**Defect formation energy and maximum gap near the Fermi level across point defects in crystals that contain antimony**

I ran PBE+D3(BJ) calculations in Quantum ESPRESSO on 14 point defects in crystals that contain antimony, and the table below collects their defect formation energy and maximum gap near the Fermi level.

```
crystal,crystal structure,defect,defect formation energy (eV),max. gap near the Fermi level (eV)
Sb2Te2Se,R-3m,"Sb vacancy, +2% biaxial strain in the (0001) plane, cell of 34 atoms",2.041,0.207
BiSb3Te6,R3m,"Te vacancy (site 2 of 6), cell of 29 atoms",1.644,0.239
Cd2Sb2Te5,P-3m1,"Sb vacancy, cell of 35 atoms",1.732,0.242
Sb4Te3Se3,P2/m,"Te vacancy (3-fold site), cell of 29 atoms",1.507,0.245
Bi2Sb2Se3S3,R3m,"Sb-on-S antisite (site 2 of 3), cell of 30 atoms",1.087,0.246
Bi3SbTe6,R3m,"Te vacancy (site 5 of 6), cell of 29 atoms",1.962,0.249
Sb2S3,C2/m,"S-on-Sb antisite (3-fold site), cell of 30 atoms",2.055,0.262
Sb2TeSeS,R3m,"Sb-on-S antisite, cell of 35 atoms",0.907,0.328
BiSb3Te4Se2,R3m,"Sb vacancy (site 3 of 3), cell of 29 atoms",2.172,0.354
Bi2Sb2Te3Se3,R3m,"Te vacancy (site 3 of 3), cell of 29 atoms",1.795,0.399
Bi2Sb2Te5Se,R3m,"Sb vacancy (next to 3 Se and 3 Te), cell of 29 atoms",1.858,0.455
SbOF,Pnma,"F vacancy, cell of 23 atoms",4.366,1.357
Sb2SeSI2,Pmn2_1,"Li interstitial, cell of 25 atoms",-0.816,1.366
SbSI,Pnma,"Li interstitial, cell of 25 atoms",-0.712,1.543
```

- I find no clear link between the defect formation energy and the maximum gap near the Fermi level for these crystals.
- The maximum gap near the Fermi level is largest for the Li interstitial in SbSI and smallest for the Sb vacancy in Sb2Te2Se, at 1.543 eV and 0.207 eV respectively.
- The 9 crystals that contain tellurium have a mean maximum gap near the Fermi level of 0.302 eV. The others average 0.955 eV.

All defects are neutral. Their energies refer to atoms exchanged with the pure elements.